The table lists the densities of states near the Fermi level of 13 crystals that contain cobalt, calculated with LDA in SIESTA. Before the calculations, the structures were relaxed using PBE. Unlike the other columns, the mean atomic mass is not calculated but taken from the formula.

| crystal | structure | mean atomic mass (u) | DOS within 0.2 eV of the Fermi level (states/eV per atom) |
|---|---|---|---|
| HfAl3Co4 | Im-3m | 61.90 | 0.7 |
| CoCuP | P-62m | 51.15 | 0.7 |
| FeCoB | Fmmm | 41.86 | 0.9 |
| MnCoNi2B2 | Fmm2 | 42.15 | 0.9 |
| CoPdB | Fmmm | 58.72 | 0.9 |
| FeCo3 | C2/m | 58.16 | 1.0 |
| Al5Co3Ir2 | P-6m2 | 69.61 | 1.1 |
| FeCo2Ni | C2/m | 58.10 | 1.1 |
| Fe2CoNi | P4/mmm | 57.33 | 1.3 |
| Co2PdRuGe2 | P-6m2 | 78.44 | 1.3 |
| Co2Ir | C2/m | 103.36 | 1.5 |
| MnCo2Pt | Pmm2 | 91.97 | 1.6 |
| CoMo | CsCl type | 77.44 | 2.0 |

For most crystals in the table, a higher density of states near the Fermi level corresponds to a higher mean atomic mass. One exception is Fe2CoNi. Its density of states near the Fermi level is higher than that of HfAl3Co4 (1.3 states/eV per atom against 0.7 states/eV per atom), but its mean atomic mass, 57.33 u, is lower than that of HfAl3Co4, 61.90 u. The mean density of states near the Fermi level is 0.9 states/eV per atom for the 3 crystals that contain boron and 1.2 states/eV per atom for all other crystals in the table.